The table lists 8 point defects in crystals that contain hafnium with their substitution energy, change in volume per atom and distance to the site's neighbours, calculated with LDA in VASP.

```
crystal  crystal structure                                                                defect  substitution energy (eV)  change in volume (%)  mean distance to neighbours (Å)
HfTaN2               P-6m2                                             O-doped, cell of 36 atoms                      -1.0                 0.133                             2.24
HfWN                  P31m                                             O-doped, cell of 27 atoms                      -0.3                 0.126                             2.15
ZrHfN2               P-3m1                                            Sc-doped, cell of 32 atoms                      -0.1                -0.373                             2.26
HfNiSn        half-Heusler                                            Al-doped, cell of 24 atoms                       0.9                -0.719                             2.54
HfN              rock salt                                             V-doped, cell of 32 atoms                       1.9                -1.269                             2.21
HfSeS                 P3m1  Bi-doped, +1.5% biaxial strain in the (0001) plane, cell of 27 atoms                       3.2                 0.900                             2.93
HfTa2C3               Immm   Si-doped, −1.5% biaxial strain in the (001) plane, cell of 30 atoms                       4.1                 1.733                             2.38
ZrHfS4               P-3m1                                            Sb-doped, cell of 24 atoms                       4.7                 1.282                             2.57
```

Of all entries, Bi-doped HfSeS has the largest distance to the site's neighbours (2.93 Å) and O-doped HfWN has the smallest (2.15 Å). Comparing any two crystals, the one with the higher substitution energy usually has the larger distance to the site's neighbours too. The tendency does not hold for V-doped HfN and Sc-doped ZrHfN2. Although V-doped HfN has the higher substitution energy, 1.9 eV compared with -0.1 eV, its distance to the site's neighbours of 2.21 Å is smaller than the 2.26 Å of Sc-doped ZrHfN2. Of the crystals listed, 4 contain nitrogen. Their mean distance to the site's neighbours is 2.21 Å, compared with 2.60 Å for the others.

Only neutral defects appear, and their energies are taken relative to the pure elements.